Band gap, electron affinity and ionisation energy of films with (11-20) faces that contain nitrogen

Below are 8 films with (11-20) faces that contain nitrogen with their band gap, electron affinity and ionisation energy, each calculated with HSE06@PBE using GPAW 26.7.0. The structures were relaxed beforehand with PBE.

```
crystal               crystal structure                    film  band gap (eV)  electron affinity (eV)  ionisation energy (eV)
Ga5In10As11N4(11-20)                  –  11 Å, N at the surface          0.354                    4.80                    5.15
GaBPN(11-20)                        R3m                   9.6 Å          1.775                    3.82                    5.59
Ga2PN(11-20)                          –   8 Å, N at the surface          1.808                    3.96                    5.77
MgSiN2(11-20)                       R3m                   4.6 Å          2.512                    3.45                    5.97
Li4IN(11-20)                       R-3m                   7.7 Å          2.679                    2.04                    4.71
GaAlN2(11-20)                       R3m                   6.3 Å          3.149                    3.47                    6.62
AlBN2(11-20)                       P3m1                   7.2 Å          3.634                    2.18                    5.82
AlN(11-20)                     wurtzite                   6.3 Å          4.023                    2.73                    6.75
```

Where the band gap is larger, the ionisation energy is mostly higher as well. Li4IN(11-20) runs against this: its band gap is larger than that of GaBPN(11-20) (2.679 eV against 1.775 eV), but its ionisation energy is lower (4.71 eV against 5.59 eV). AlN(11-20) has the highest ionisation energy in the table (6.75 eV), and Li4IN(11-20) has the lowest (4.71 eV). Mean ionisation energy: 6.40 eV for the 3 crystals that contain aluminium, 5.44 eV for the rest.